Computed effective electron mass, minimum direct gap, effective hole mass and volume per atom across crystals of space group P-3m1 that contain selenium

The table below lists the effective electron mass, minimum direct gap, effective hole mass and volume per atom of 10 crystals of space group P-3m1 that contain selenium. I calculate all values with r2SCAN+D3(BJ) in VASP 6.6.1.

```
crystal       electron mass (mₑ)  minimum direct gap (eV)  hole mass (mₑ)  volume per atom (Å³)
Mg2In2Te2Se3                 0.3                    1.865           0.362                 28.15
Mo2Se3S                      0.6                    1.474           0.998                 19.79
HfSnSe2S2                    0.4                    1.449           0.288                 23.95
MoTeSe                       0.6                    1.308           1.137                 22.87
In4SeS3                      0.2                    1.169           0.323                 27.24
Hf2Se3S                      0.5                    0.997           0.286                 24.44
GaInSe2                      0.1                    0.940           0.255                 27.02
Bi4Sb2Se3                    0.1                    0.674           0.163                 30.07
In2TeSe                      0.1                    0.627           0.178                 32.76
ZrSn3Se8                     0.4                    0.500           0.354                 26.22
```

The volume per atom is largest for In2TeSe, at 32.76 Å³, and smallest for Mo2Se3S, at 19.79 Å³. The volume per atom and the effective electron mass mostly run against each other. A larger volume per atom usually comes with a smaller effective electron mass. Compare Mg2In2Te2Se3 with GaInSe2. The volume per atom is 28.15 Å³ for Mg2In2Te2Se3 and 27.02 Å³ for GaInSe2. The effective electron mass is 0.3 mₑ and 0.1 mₑ. So Mg2In2Te2Se3 has the larger volume per atom and yet the larger effective electron mass. The mean volume per atom is 28.79 Å³ among the crystals that contain indium (there are 4) and 24.56 Å³ among the others.